Here we look at 7 crystals of space group R-3m. For each one, the table gives the mean nearest-neighbour distance, density and formation energy as calculated with MACE-MPA-0 using MACE.

```
crystal     mean nearest-neighbour distance (Å)  density (g/cm³)  formation energy (eV/atom)
K2CdSe2O6                                1.9943             3.91                      −1.422
ThPb                                     3.4701            12.05                      −0.205
NbW                                      2.8452            13.03                       0.349
SiGe5N8                                  1.9213             6.03                      −0.155
Ca8ZnCuO10                               2.3476             3.81                      −2.638
SnPbTe2                                  3.2283             7.07                      −0.368
InAlN2                                   2.1620             6.57                      −0.381
```

Next, compare density and formation energy. In this table, a higher density usually goes along with a higher formation energy. Looking closely, SnPbTe2 and SiGe5N8 do not fit the pattern. The density is 7.07 g/cm³ for SnPbTe2 and 6.03 g/cm³ for SiGe5N8, while the formation energy is −0.368 eV/atom for SnPbTe2 and −0.155 eV/atom for SiGe5N8, so the formation energy of SnPbTe2 is lower. Among these crystals, NbW has the highest density (13.03 g/cm³). The lowest value, 3.81 g/cm³, is found for Ca8ZnCuO10.